The table lists elastic constant C12, density, Debye temperature and longitudinal speed of sound for 12 crystals of four elements, calculated with SevenNet-0 in SevenNet 0.13.0.

| crystal | structure | C12 (GPa) | density (g/cm³) | elastic Debye temperature (K) | longitudinal speed of sound (km/s) |
|---|---|---|---|---|---|
| TiNb2Co8Mo | P3m1 | 174.3 | 8.872 | 339 | 5.6 |
| ZrHfC2O8 | I-4m2 | 33.4 | 6.010 | 553 | 6.9 |
| NbVCN | P3m1 | 193.7 | 6.765 | 596 | 7.7 |
| Zn2Cd2TeSe3 | P3m1 | 37.1 | 5.293 | 180 | 3.5 |
| LiMgAlF6 | P-31c | 48.8 | 3.100 | 603 | 6.8 |
| Cs2ScInF6 | Fm-3m | 20.8 | 4.269 | 200 | 3.5 |
| NbAlPb2O6 | P4/mmm | 107.1 | 8.255 | 460 | 5.9 |
| Sr2WTeO8 | I-4 | 54.7 | 5.504 | 286 | 4.2 |
| Mn2Fe3Ni4Pd | P4mm | 61.4 | 8.562 | 374 | 4.9 |
| LaNi2SiGe | I4mm | 80.1 | 7.019 | 296 | 4.8 |
| Zr4Hf2CN5 | P3m1 | 183.4 | 9.088 | 494 | 6.6 |
| Al4Ni2IrRu | R-3m | 175.3 | 8.317 | 319 | 5.6 |

The highest elastic constant C12 belongs to NbVCN (193.7 GPa), the lowest to Cs2ScInF6 (20.8 GPa). The elastic constant C12 is mostly higher where the density is higher.

Against this tendency, the density of Mn2Fe3Ni4Pd exceeds that of NbVCN (8.562 g/cm³ against 6.765 g/cm³), while its elastic constant C12 is lower: 61.4 GPa against 193.7 GPa. ZrHfC2O8 likewise runs against the trend. Its density of 6.010 g/cm³ is higher than the 3.100 g/cm³ of LiMgAlF6, while its elastic constant C12 of 33.4 GPa is lower than the 48.8 GPa of LiMgAlF6. Mean elastic constant C12: 158.4 GPa for the 3 crystals that contain niobium, 77.2 GPa for the rest.